## Calculated densities of states near the Fermi level of crystals that contain titanium

For 10 crystals that contain titanium, the densities of states near the Fermi level were calculated with PBE in FLEUR. The results are given in the following table. Prior to these calculations, all structures were relaxed with r2SCAN. The mean atomic mass listed in the table is obtained from the formula and not from the calculations.

| crystal | structure | DOS within 0.2 eV of the Fermi level (states/eV per atom) | mean atomic mass (u) |
|---|---|---|---|
| TiW | P3m1 | 1.335 | 115.85 |
| TiMo3 | R-3m | 0.806 | 83.93 |
| TiRh | P4/mmm | 1.222 | 75.39 |
| Ti3Sb | Pm-3n | 1.706 | 66.34 |
| TiTa2VC4 | P4/mmm | 0.406 | 63.59 |
| HfTi3Si4 | Pm | 0.302 | 54.30 |
| Ti2SiGe | Immm | 0.633 | 49.11 |
| TiNbN2 | I4_1/amd | 0.467 | 42.20 |
| Ti2NbMoC4 | P2/m | 0.378 | 41.58 |
| Ti5C2N3 | C2/m | 0.349 | 30.54 |

The highest density of states near the Fermi level in the table belongs to Ti3Sb (1.706 states/eV per atom). The lowest belongs to HfTi3Si4 (0.302 states/eV per atom). In general, crystals with a higher density of states near the Fermi level also have a higher mean atomic mass, although the relation is not strict. The tendency is not followed by Ti3Sb and TiMo3. Here Ti3Sb has the higher density of states near the Fermi level, 1.706 states/eV per atom compared with 0.806 states/eV per atom, while its mean atomic mass of 66.34 u is lower than the value of 83.93 u for TiMo3. A mean density of states near the Fermi level of 0.378 states/eV per atom is obtained for the 3 crystals that contain carbon, against 0.924 states/eV per atom for all others.